## Maximum zone-centre phonon frequency without LO shift and elastic constant C44 for a set of crystals of three elements

The table lists the maximum zone-centre phonon frequency without LO shift and elastic constant C44 of 9 crystals of three elements, calculated with PBE in ABINIT 10.8.3.

| crystal | structure | max. phonon at Γ, no LO shift (cm⁻¹) | C44 (GPa) |
|---|---|---|---|
| CsBaI3 | cubic perovskite | 113 | 2 |
| Cs2HfCl6 | Fm-3m | 316 | 5 |
| K2HfCl6 | Fm-3m | 328 | 7 |
| Zn3Te2S | I-4m2 | 244 | 30 |
| BaMgS2 | R-3m | 256 | 30 |
| ZnBeS2 | P-4m2 | 551 | 58 |
| ScInN2 | R-3m | 564 | 76 |
| SnPbO3 | cubic perovskite | 632 | 76 |
| BaSnO3 | cubic perovskite | 569 | 89 |

Among the listed crystals, maximum zone-centre phonon frequency without LO shift is highest for SnPbO3 (632 cm⁻¹) and lowest for CsBaI3 (113 cm⁻¹). Crystals with a higher elastic constant C44 tend to have a higher maximum zone-centre phonon frequency without LO shift. For Zn3Te2S and Cs2HfCl6 the trend does not hold: Zn3Te2S has the higher elastic constant C44 (30 GPa, 5 GPa for Cs2HfCl6), and its maximum zone-centre phonon frequency without LO shift of 244 cm⁻¹ is lower than the 316 cm⁻¹ of Cs2HfCl6.